# The effective hole mass and minimum direct gap of crystals of space group Cm from calculation

The following table reports calculated values of the effective hole mass and minimum direct gap for 7 crystals of space group Cm, obtained at the rSCAN level in GPAW. Before these calculations, all structures were relaxed using PBEsol.

```
crystal     hole mass (mₑ)  minimum direct gap (eV)
Al4SbAs2P              0.3                      1.3
Ba3HfAl2O8             1.9                      3.6
KPH2SO3                6.8                      5.3
Ga8AsP7                0.2                      1.2
In8AsP7                0.2                      0.9
Al8AsP7                0.3                      0.9
Ga4SbAs2P              0.1                      0.4
```

The effective hole mass spans the range from 0.1 mₑ for Ga4SbAs2P to 6.8 mₑ for KPH2SO3. Taken together, the entries show the minimum direct gap growing with the effective hole mass in most cases, so that a larger effective hole mass mostly goes with a larger minimum direct gap. One departure from the trend concerns Al8AsP7 and Ga8AsP7. Although the effective hole mass of Al8AsP7 is larger, at 0.3 mₑ compared with 0.2 mₑ, its minimum direct gap is smaller, 0.9 eV against 1.2 eV. Calculations of this kind do not show whether all of these crystals can be made, and some of them exist only on paper.